For 15 point defects in crystals that contain carbon, the table gives defect formation energy and outward shift of the neighbours. Everything in it was computed with PBEsol in VASP.

| crystal | crystal structure | defect | defect formation energy (eV) | mean outward shift of neighbours (Å) |
|---|---|---|---|---|
| BC2N | Pmm2 | B vacancy, cell of 31 atoms | 5.7 | 0.042 |
| Ta2NbWC4 | P3m1 | Ta vacancy (site 1 of 2), cell of 31 atoms | 5.3 | 0.031 |
| SiC | P6_3mc | Si-on-C antisite (site 1 of 3), cell of 48 atoms | 5.1 | 0.233 |
| Si7C | Cm | C-on-Si antisite (site 6 of 7), cell of 32 atoms | 2.7 | −0.041 |
| CsB3C5 | Amm2 | B vacancy (next to 2 B and 1 C), cell of 35 atoms | 2.2 | −0.034 |
| ZrHf5C6 | C2/m | C vacancy (next to 4 Hf and 2 Zr), cell of 23 atoms | 1.5 | 0.067 |
| SiPb3C2 | – | Pb-on-Si antisite, sheet, cell of 24 atoms | 1.3 | 0.167 |
| V2AlC | P6_3/mmc | V-on-Al antisite, cell of 32 atoms | 1.1 | −0.001 |
| Nb2PC | P6_3/mmc | P-on-C antisite, cell of 32 atoms | 1.0 | 0.161 |
| TaAl2C2 | P6_3/mmc | C vacancy, cell of 39 atoms | 1.0 | 0.015 |
| Ta2NbC3 | P-3m1 | Nb-on-Ta antisite, cell of 24 atoms | 0.0 | 0.011 |
| Ta2VC3 | I4/mmm | C vacancy (next to 2 Ta and 4 V), cell of 29 atoms | −0.2 | 0.172 |
| Ti4AlCdC2 | P-6m2 | Al-on-Cd antisite, cell of 32 atoms | −0.4 | −0.016 |
| TaWCN | Pmm2 | N-on-C antisite, cell of 32 atoms | −1.1 | 0.004 |
| Ti2CN | Pmmn | N-on-C antisite, cell of 32 atoms | −2.0 | 0.009 |

Of all the crystals listed, the Si-on-C antisite in SiC has the largest outward shift of the neighbours and the C-on-Si antisite in Si7C the smallest outward shift of the neighbours: 0.233 Å and −0.041 Å, respectively. Comparing the defect formation energy with the outward shift of the neighbours across the table, there is no clear pattern. Averaged over the 3 crystals that contain silicon, the outward shift of the neighbours is 0.120 Å, compared with 0.038 Å for the others.